This table contains 12 crystals of space group R-3m. Their minimum direct gap and formation energy were computed with PBEsol in VASP 6.6.1.

```
crystal     minimum direct gap (eV)  formation energy (eV/atom)
Na6AlGaF12                      5.7                     -2.8953
LiLaO2                          4.3                     -2.7969
YAgO2                           3.0                     -2.3480
Ba2TeS                          1.8                     -1.9418
ScIn3Cd2O8                      1.5                     -1.8601
CaHgO2                          2.9                     -1.8135
ZnPtF6                          2.6                     -1.6080
GaIn3Cd2O8                      1.0                     -1.5705
Ba2In2HgO6                      0.3                     -1.4413
NaNbN2                          1.3                     -0.9262
LiSbSe2                         0.5                     -0.6475
CsKH2                           2.4                     -0.1919
```

A general tendency is observed for the formation energy to fall as the minimum direct gap rises. An exception is formed by CsKH2 and GaIn3Cd2O8: CsKH2 has the larger minimum direct gap (2.4 eV against 1.0 eV), yet its formation energy is higher (-0.1919 eV/atom against -1.5705 eV/atom). Among the crystals listed, CsKH2 has the highest formation energy, at -0.1919 eV/atom, and Na6AlGaF12 the lowest, at -2.8953 eV/atom.

Calculations of this kind do not show whether all of these crystals can be made, and some of them exist only on paper.